Mean nearest-neighbour distance, work function and density of states near the Fermi level in films with (100) faces

For 14 films with (100) faces I give here the mean nearest-neighbour distance, work function and density of states near the Fermi level. The values come from my own calculations with LDA, run in GPAW.

| crystal | crystal structure | film | mean nearest-neighbour distance (Å) | work function (eV) | DOS within 0.2 eV of the Fermi level (states/eV per atom) |
|---|---|---|---|---|---|
| MnGaSn(100) | P4/nmm | 6.1 Å | 2.521 | 4.77 | 0.775 |
| Nb2ReW3(100) | – | 10 Å, Re at the surface | 2.632 | 4.49 | 1.147 |
| Nb2W2Mo(100) | C2/m | 6.5 Å | 2.588 | 3.81 | 1.038 |
| NbMoAs2(100) | Imm2 | 5.0 Å | 2.483 | 4.72 | 0.446 |
| Al5Co2(100) | C2/m | 11.1 Å | 2.412 | 4.39 | 0.546 |
| SrSi(100) | Cmcm | 7.1 Å | 2.795 | 3.48 | 0.757 |
| WMoSi4(100) | C2/m | 11.7 Å | 2.532 | 4.61 | 0.414 |
| WMo(100) | Cmmm | 6.3 Å | 2.571 | 4.33 | 1.250 |
| PtIrGe2(100) | Pmn2_1 | 5.5 Å | 2.425 | 5.00 | 0.479 |
| Ta2NbAl9(100) | C2/m | 13.6 Å | 2.655 | 4.52 | 0.420 |
| NbW(100) | – | 10 Å, Nb at the surface | 2.670 | 4.18 | 1.215 |
| Pt2SiGe(100) | – | 7 Å, Ge at the surface | 2.390 | 5.06 | 0.393 |
| Mn3P2Te(100) | – | 8 Å, Te at the surface | 2.301 | 4.69 | 0.867 |
| NbAs2(100) | C2/m | 16.2 Å | 2.587 | 4.88 | 0.388 |

A larger work function mostly goes with a smaller mean nearest-neighbour distance in this table. The mean nearest-neighbour distance of NbAs2(100) is larger than that of Al5Co2(100) (2.587 Å against 2.412 Å), even though NbAs2(100) has the larger work function (4.88 eV against 4.39 eV). Likewise, PtIrGe2(100) runs against the tendency when set beside Mn3P2Te(100): its work function is larger (5.00 eV against 4.69 eV), while its mean nearest-neighbour distance is larger (2.425 Å against 2.301 Å).